The volume per atom and estimated Vickers hardness of crystals that contain indium

For each of 11 crystals that contain indium, the table gives the volume per atom and estimated Vickers hardness as calculated with PBEsol in VASP.

| crystal | volume per atom (Å³) | estimated Vickers hardness (GPa) |
|---|---|---|
| In6Sb2AsP3 (P3m1) | 28.8 | 4 |
| Al2GaIn2Sb5 (R3m) | 31.3 | 4 |
| AlGa2InSb3P (Pm) | 27.9 | 4 |
| GaIn3As2P2 (Amm2) | 25.4 | 5 |
| GaIn3P4 (Pmm2) | 24.0 | 5 |
| GaIn2P3 (Imm2) | 23.5 | 6 |
| AlInP2 (P-4m2) | 22.7 | 6 |
| Ga4InAs5 (I-4) | 23.7 | 6 |
| Al2GaIn2P5 (R3m) | 22.3 | 6 |
| Ga3InAsP3 (P3m1) | 22.0 | 6 |
| Al2InSi3C3N3 (P31m) | 11.1 | 19 |

At 31.3 Å³, the volume per atom of Al2GaIn2Sb5 is the largest in the table. The volume per atom of Al2InSi3C3N3, at 11.1 Å³, is the smallest. There is a general tendency for a higher estimated Vickers hardness to be accompanied by a smaller volume per atom. The mean volume per atom is 29.3 Å³ for the 3 crystals that contain antimony and 21.8 Å³ for the remainder.